# Exercise: effective hole mass, density, Young's modulus and bulk modulus for a set of crystals that contain arsenic

We begin with a table of 6 crystals that contain arsenic, giving the effective hole mass, density, Young's modulus and bulk modulus of each as calculated with PBE in the program VASP.

```
crystal,hole mass (mₑ),density (g/cm³),Young's modulus (GPa),bulk modulus (GPa)
Sr2TlAsI2 (P-6m2),0.8,5.0,30.29,22.53
Ca4AsPI2 (C2/m),0.7,3.5,48.94,32.01
Ba2Li2AsP (Pmm2),0.2,4.1,58.16,36.01
Al3GaSbAs2P (Cm),0.2,3.9,94.96,63.31
Al6As5P (P31m),0.3,3.4,99.89,69.15
Al5GaAs4P2 (Cm),0.2,3.5,106.17,71.39
```

Crystals with a higher bulk modulus tend, on the whole, to have a lower density. Compare Al3GaSbAs2P with Ca4AsPI2. The bulk modulus of Al3GaSbAs2P is higher (63.31 GPa against 32.01 GPa), while its density is higher (3.9 g/cm³ against 3.5 g/cm³).

Taking the 3 crystals that contain aluminium on their own, we find a mean density of 3.6 g/cm³. For the remainder the mean is 4.2 g/cm³. Looking down the density column, the values run from 3.4 g/cm³ for Al6As5P up to 5.0 g/cm³ for Sr2TlAsI2.